We ran RPBE calculations in SIESTA on 7 films that contain sulfur, and the table shows the resulting ionisation energy, electron affinity and band gap. The crystal structures used here had been relaxed beforehand with PBE.

```
crystal,crystal structure,film,ionisation energy (eV),electron affinity (eV),band gap (eV)
Mg2ZnCdS4(11-20),P3m1,4.0 Å,6.22,2.85,3.37
ZnS(11-20),P6_3mc,5.8 Å,6.15,3.02,3.14
Zn5Se2S3(11-20),R3m,7.9 Å,6.02,3.29,2.73
Mg3Cd3Te2SeS3(10-10),P31m,6.5 Å,5.70,3.32,2.38
Cd2HgSeS2(11-20),P3m1,4.3 Å,5.57,3.50,2.07
Cd5Se4S(11-20),R3m,8.7 Å,5.74,4.07,1.67
AlGaS3(100),C2/m,22.7 Å,5.84,4.43,1.41
```

The order by band gap is the precise reverse of the order by electron affinity for every crystal in the table. For the 3 crystals that contain zinc, the band gap averages 3.08 eV, whereas the other crystals come to 1.88 eV on average.